This table gives the minimum direct gaps for 8 crystals that contain cadmium. The values come from calculations with vdW-DF-C09, done in SIESTA. The crystal structures had been relaxed with r2SCAN before these calculations. The mean atomic mass follows directly from the formula. No calculation is needed for it.

```
crystal     structure  minimum direct gap (eV)  mean atomic mass (u)
MgCd3S4            Pm                     1.60                  61.2
MgCdO2           Pmmn                     1.59                  42.2
Lu2CdS4        spinel                     0.90                  84.4
MgZnCdO3       Cmc2_1                     0.97                  41.7
In4CdP4Se         R3m                     0.45                  77.5
K6ZnCdH10       I-42m                     3.62                  23.5
Mg3Zn2CdO6         Pm                     1.24                  34.3
Cd3Se2S            Cm                     0.69                  87.9
```

The table shows an inverse link. A larger minimum direct gap mostly comes with a lower mean atomic mass. MgCd3S4 and MgZnCdO3 go against this tendency. The minimum direct gap of MgCd3S4 is larger, 1.60 eV against 0.97 eV. Yet its mean atomic mass is higher, 61.2 u against 41.7 u.

At the top of the range in minimum direct gap stands K6ZnCdH10, with 3.62 eV. At the bottom stands In4CdP4Se, with 0.45 eV. The mean minimum direct gap is 1.94 eV for the 3 crystals that contain zinc. It is 1.05 eV for the remaining crystals.